## Calculated band gaps of crystals of two elements

For 7 crystals of two elements, the band gaps were calculated with r2SCAN+rVV10, using VASP 6.6.1, and the results are collected in the following table. Before the values were computed, the structures were relaxed with r2SCAN+D3(BJ). No calculation is needed for the mean atomic mass, which is determined by the formula of each crystal.

```
crystal  structure  mean atomic mass (u)  band gap (eV)
RuS2          Pnnm                  55.1          0.966
SnO         P4/nmm                  67.4          0.000
ZrSe2       Pca2_1                  83.1          0.873
In2Se3      Cmc2_1                  93.3          0.989
As2Te3        Pnma                 106.5          0.315
HgCl        I4/mmm                 118.0          2.655
In2Te3      Cmc2_1                 122.5          0.468
```

At one end of the range lies HgCl, whose band gap of 2.655 eV is the largest in the table. At the other end lies SnO, with 0.000 eV. For the crystals listed here, the mean atomic mass cannot be predicted from the band gap in any clear way.